The table lists distance to the site's neighbours, change in volume per atom and maximum gap near the Fermi level for 6 point defects in crystals that contain oxygen, calculated with r2SCAN+rVV10+SOC in the unnamed plane-wave code.

```
crystal  crystal structure                      defect  mean distance to neighbours (Å)  change in volume (%)  max. gap near the Fermi level (eV)
ZnO            zinc blende                    12.5% Pb                            2.245                 8.038                                1.03
GaAgO2                R-3m  Pb-doped, cell of 52 atoms                            2.195                 3.006                                0.68
NbAlO4                C2/m                      25% Ga                            1.966                 1.459                                4.02
TiO2              I4_1/amd                      25% Pd                            1.981                 0.980                                1.47
PbO                 P6_3mc  Sb-doped, cell of 32 atoms                            2.070                -1.231                                1.45
PbO2                  Pa-3                      25% Ge                            1.925                -9.034                                1.46
```

Maximum gap near the Fermi level ranges from 0.68 eV for Pb-doped GaAgO2 to 4.02 eV for NbAlO4 with 25% Ga. Distance to the site's neighbours and maximum gap near the Fermi level tend to move in opposite directions in this table. Compare ZnO with 12.5% Pb (distance to the site's neighbours 2.245 Å, maximum gap near the Fermi level 1.03 eV) with Pb-doped GaAgO2 (distance to the site's neighbours 2.195 Å, maximum gap near the Fermi level 0.68 eV). Here the crystal with the larger distance to the site's neighbours has the larger maximum gap near the Fermi level.